This brief covers 12 crystals that contain strontium. Their formation energy, volume per atom and density, as listed in the table, were calculated with SevenNet-l3i5+D3(BJ) in SevenNet. Mean atomic mass is included as a quantity fixed by the formula, independent of the calculations.

| crystal | formation energy (eV/atom) | volume per atom (Å³) | mean atomic mass (u) | density (g/cm³) |
|---|---|---|---|---|
| SrTiO3 (Amm2) | -3.238 | 12.04 | 36.70 | 5.061 |
| Ba3SrCl4F4 (I4mm) | -3.421 | 22.64 | 59.78 | 4.385 |
| Sr2ZrSnO6 (Amm2) | -2.798 | 14.11 | 48.12 | 5.661 |
| Sr2TaAlO6 (P4/mmm) | -3.118 | 12.15 | 47.92 | 6.546 |
| SrTiSnPbO6 (P4mm) | -2.343 | 13.02 | 55.74 | 7.111 |
| Sr2HfSnO6 (P4/mbm) | -2.925 | 13.59 | 56.84 | 6.944 |
| Sr2ZrHfO6 (I4/m) | -3.404 | 13.90 | 54.09 | 6.463 |
| Sr2TiSnO6 (I4/m) | -2.791 | 12.73 | 43.78 | 5.710 |
| SrCaSn2O6 (Imm2) | -2.342 | 13.15 | 46.11 | 5.823 |
| Sr2ZrHfO6 (P4/mmm) | -3.363 | 14.26 | 54.09 | 6.298 |
| SrCaSn2O6 (P4/mmm) | -2.244 | 13.42 | 46.11 | 5.705 |
| SrHfSe3 (P4mm) | -1.465 | 27.89 | 100.60 | 5.990 |

Of all entries, the formation energy is highest for SrHfSe3, at -1.465 eV/atom, and lowest for Ba3SrCl4F4, at -3.421 eV/atom. The formation energy and the density of these crystals do not appear to be related in any systematic way.